### Table of calculated maximum shift of a host atom, outward shift of the neighbours and defect formation energy: point defects in crystals that contain indium

The values in this table come from PET-OMat-S calculations in UPET 0.3.1 and cover the maximum shift of a host atom, outward shift of the neighbours and defect formation energy of 10 point defects in crystals that contain indium.

| crystal | crystal structure | defect | max. shift of a host atom (Å) | mean outward shift of neighbours (Å) | defect formation energy (eV) |
|---|---|---|---|---|---|
| YScInN3 | P3m1 | Sc-on-In antisite, cell of 24 atoms | 0.06 | −0.05 | −4.229 |
| AlGa3InSb5 | R3m | Al-on-Ga antisite (site 2 of 3), cell of 30 atoms | 0.00 | 0.00 | −0.007 |
| InAg3 | P-3m1 | Ag vacancy (next to 9 Ag and 3 In), cell of 35 atoms | 0.09 | −0.03 | 0.651 |
| GaIn3As4 | P-43m | As-on-In antisite, cell of 32 atoms | 0.04 | −0.03 | 1.415 |
| ScInN2 | P2/m | N vacancy (site 4 of 4), cell of 23 atoms | 0.17 | −0.02 | 1.634 |
| GaInAs2 | P3m1 | In-on-As antisite (next to 3 Ga and 1 In), cell of 36 atoms | 0.11 | 0.11 | 1.818 |
| GaInSb2 | P-4m2 | Sb vacancy, cell of 31 atoms | 0.70 | −0.04 | 1.949 |
| AlInP2 | P-4m2 | P vacancy, cell of 31 atoms | 0.44 | −0.04 | 2.717 |
| Sc5InN6 | P-3m1 | N vacancy (site 1 of 3), cell of 47 atoms | 0.08 | 0.07 | 3.566 |
| Al2InN3 | P3m1 | Al vacancy (site 3 of 4), cell of 35 atoms | 0.47 | 0.40 | 8.000 |

Crystals with a larger maximum shift of a host atom mostly have a higher defect formation energy as well. The tendency does not hold between the N vacancy in ScInN2 and the N vacancy in Sc5InN6: the maximum shift of a host atom is 0.17 Å for the N vacancy in ScInN2 and 0.08 Å for the N vacancy in Sc5InN6, but the defect formation energy is 1.634 eV for the N vacancy in ScInN2 and 3.566 eV for the N vacancy in Sc5InN6, so the N vacancy in ScInN2 has the lower defect formation energy. Of all entries, the Sb vacancy in GaInSb2 reaches the largest maximum shift of a host atom (0.70 Å), while the Al-on-Ga antisite in AlGa3InSb5 shows the smallest (0.00 Å). The defects are neutral, and their energies refer to atoms exchanged with the pure elements.